Below are 14 crystals that contain germanium with their elastic constant C44 and transverse speed of sound. The values come from PET-OMat-S calculations in UPET.

| crystal | C44 (GPa) | transverse speed of sound (km/s) |
|---|---|---|
| Fe3GeC2 (P6_3/mmc) | 17 | 2.2 |
| SiGe4Sn (P3m1) | 33 | 2.7 |
| Hf2SiGeO8 (I-4m2) | 93 | 3.7 |
| Ti3Pt3Si2Ge (P-62m) | 82 | 2.5 |
| Si14GeC (P3m1) | 50 | 4.7 |
| Ni4HgGe (P-6m2) | 9 | 1.4 |
| GeC3 (P-4m2) | 228 | 6.3 |
| Ni3Ge (Cu3Au type) | 108 | 3.1 |
| Cu3Ge (Cu3Au type) | 35 | 1.8 |
| LiGaGe (half-Heusler) | 38 | 2.6 |
| Ni5Ru3Si2Ge2 (P3m1) | 53 | 2.4 |
| TaNiGe (P6_3mc) | 87 | 2.7 |
| InNi4Ge3 (Im-3m) | 15 | 1.2 |
| Ge3C (P-6m2) | 39 | 2.8 |

At 6.3 km/s, the transverse speed of sound of GeC3 is the highest in the table. That of InNi4Ge3, 1.2 km/s, is the lowest. Where the elastic constant C44 is higher, the transverse speed of sound is mostly higher too.

Ni5Ru3Si2Ge2 and SiGe4Sn go against this: Ni5Ru3Si2Ge2 has the higher elastic constant C44 (53 GPa against 33 GPa), yet its transverse speed of sound is lower (2.4 km/s against 2.7 km/s). Averaged over the 4 crystals that contain carbon, the transverse speed of sound is 4.0 km/s, against 2.4 km/s for the rest.

Calculations of this kind do not show whether all of these crystals can be made, and some exist only on paper.